**Computed gap between filled and empty levels, substitution energy and distance to the site's neighbours, germanium-doped crystals that contain silicon**

The table lists the gap between filled and empty levels, substitution energy and distance to the site's neighbours of 11 germanium-doped crystals that contain silicon, calculated with r2SCAN in VASP.

```
crystal     crystal structure                      defect  gap between filled and empty levels (eV)  substitution energy (eV)  mean distance to neighbours (Å)
Li2SiO3                Cmc2_1  Ge-doped, cell of 36 atoms                                      5.54                     3.729                             1.76
Na2CdSiO4              C222_1  Ge-doped, cell of 32 atoms                                      2.89                     3.652                             1.76
SrSiO3       cubic perovskite  Ge-doped, cell of 40 atoms                                      3.02                     2.777                             1.90
Si4SnC5                    Cm  Ge-doped, cell of 30 atoms                                      1.41                     1.335                             1.98
Si5SnC6                  P31m  Ge-doped, cell of 36 atoms                                      2.81                     1.243                             1.99
CoSi                    P2_13  Ge-doped, cell of 32 atoms                                      0.00                     1.064                             2.55
WMoSi4                     P2  Ge-doped, cell of 36 atoms                                      0.03                     0.771                             2.65
ZrTiPt2Si2             Pmn2_1  Ge-doped, cell of 24 atoms                                      0.00                     0.591                             2.66
ZnSiAs2                 I-42d  Ge-doped, cell of 32 atoms                                      1.28                     0.208                             2.43
Si3Sn                   P-3m1  Ge-doped, cell of 32 atoms                                      0.09                    -0.049                             2.46
SrSi2                  P4_132  Ge-doped, cell of 24 atoms                                      0.00                    -0.116                             2.46
```

Mean distance to the site's neighbours: 1.81 Å for the 3 crystals that contain oxygen, 2.40 Å for the rest. Most crystals with a larger gap between filled and empty levels show a smaller distance to the site's neighbours. Compare Ge-doped WMoSi4 and Ge-doped SrSi2. The gap between filled and empty levels is 0.03 eV for Ge-doped WMoSi4 and 0.00 eV for Ge-doped SrSi2, and the distance to the site's neighbours is 2.65 Å for Ge-doped WMoSi4 and 2.46 Å for Ge-doped SrSi2. The crystal with the larger gap between filled and empty levels thus has the larger distance to the site's neighbours, against the tendency. Conventions: neutral defects, atoms exchanged with the pure elements.